Below are the ionisation energy and minimum direct gap of 14 films that contain silicon, as calculated using r2SCAN in VASP. The crystal structures were relaxed beforehand with PBE.

| crystal | crystal structure | film | ionisation energy (eV) | minimum direct gap (eV) |
|---|---|---|---|---|
| K2SiF6(110) | Fm-3m | 5.8 Å | 8.7 | 7.8 |
| SiO2(0001) | P3_121 | 7.4 Å | 8.8 | 4.0 |
| HfSiO4(110) | I4_1/amd | 9.4 Å | 8.3 | 4.9 |
| SiC(10-10) | wurtzite | 16.1 Å, H-capped | 5.1 | 3.3 |
| Si3N4(0001) | P6_3/m | 4.4 Å | 6.0 | 1.7 |
| Si3SO5(100) | – | 13 Å, S at the surface | 4.5 | 1.9 |
| SiSn(100) | Pmm2 | 14.9 Å, H-capped | 4.6 | 0.9 |
| SnSiO4(010) | Cmmm | 9.8 Å | 7.3 | 1.7 |
| MgSiN2(110) | I-42d | 9.8 Å | 5.5 | 3.2 |
| SiGe3(10-10) | P6_3mc | 10.4 Å, H-capped | 4.6 | 1.1 |
| SiGe(110) | zinc blende | 7.9 Å, H-capped | 4.8 | 1.5 |
| SiGe5(100) | Imm2 | 6.1 Å, H-capped | 4.8 | 1.7 |
| TiNiSi(110) | half-Heusler | 3.9 Å | 4.2 | 0.3 |
| Si2Ge3Sn(11-20) | P3m1 | 4.1 Å, H-capped | 5.2 | 2.3 |

For ionisation energy, the extremes are SiO2(0001) at 8.8 eV and TiNiSi(110) at 4.2 eV, the former being the highest and the latter the lowest in the table. A higher ionisation energy tends to go with a larger minimum direct gap, although not in every case. This does not hold for every pair. SnSiO4(010) has the higher ionisation energy (7.3 eV against 5.1 eV for SiC(10-10)), yet its minimum direct gap is smaller: 1.7 eV against 3.3 eV. SiGe(110) and Si3SO5(100) should be flagged as well. In spite of the higher ionisation energy of SiGe(110) (4.8 eV, compared with 4.5 eV for Si3SO5(100)), the minimum direct gap of SiGe(110) is smaller, at 1.5 eV against 1.9 eV. Averaged over the 4 crystals that contain oxygen, the ionisation energy is 7.2 eV. For the others the mean is 5.3 eV. K2SiF6(110) and SiO2(0001) are almost level on ionisation energy, at 8.7 eV and 8.8 eV, yet the minimum direct gap is 7.8 eV for the one and 4.0 eV for the other.